## Transverse speed of sound, formation energy, Poisson's ratio and Young's modulus across a set of crystals of three elements

We have now calculated the transverse speed of sound, formation energy, Poisson's ratio and Young's modulus for 19 crystals of three elements, using PET-OMAD-S in UPET, and the results are collected in the table.

```
crystal	transverse speed of sound (km/s)	formation energy (eV/atom)	Poisson's ratio	Young's modulus (GPa)
TiIrSb (half-Heusler)	2.07	-0.783	0.38	125
Na2Pd3Se4 (Fddd)	1.21	-0.584	0.36	23
LaY2Se3 (Immm)	1.99	-1.853	0.35	67
CaCu4Pt (P-6m2)	2.35	-0.287	0.31	130
Zn5TeSe4 (Imm2)	2.20	-0.608	0.30	69
Li6ZnCu (P-6m2)	2.19	-0.010	0.30	28
K4I3Cl (Pm-3m)	1.48	-1.654	0.30	17
BaAl2Ga2 (Fmmm)	2.27	-0.336	0.28	65
Al4Sb3P (P-43m)	2.75	-0.192	0.28	76
Al3As2P (P3m1)	3.38	-0.471	0.28	96
ZrTa3Si4 (Pm)	3.03	-0.650	0.28	233
Al2InSb3 (P3m1)	2.29	-0.092	0.27	64
AlGa4P5 (I-4)	3.42	-0.434	0.26	112
SrAg2Si2 (I4/mmm)	2.70	-0.350	0.26	112
Ga6PN5 (P31m)	3.96	-0.476	0.26	226
SnPbC2 (P-4m2)	2.76	1.126	0.26	164
Hf4AlN3 (P6_3/mmc)	3.07	-1.564	0.25	284
Zr4C3N (Pm-3m)	4.72	-1.248	0.22	374
WSiGe (I4mm)	3.71	-0.217	0.20	366
```

As a rough rule here, the higher the transverse speed of sound, the higher the Young's modulus. Al4Sb3P and TiIrSb go against this. The transverse speed of sound of Al4Sb3P is higher (2.75 km/s versus 2.07 km/s), but its Young's modulus, 76 GPa, is lower than the 125 GPa of TiIrSb. The 3 crystals that contain nitrogen have a mean Young's modulus of 295 GPa, compared with 109 GPa for the rest.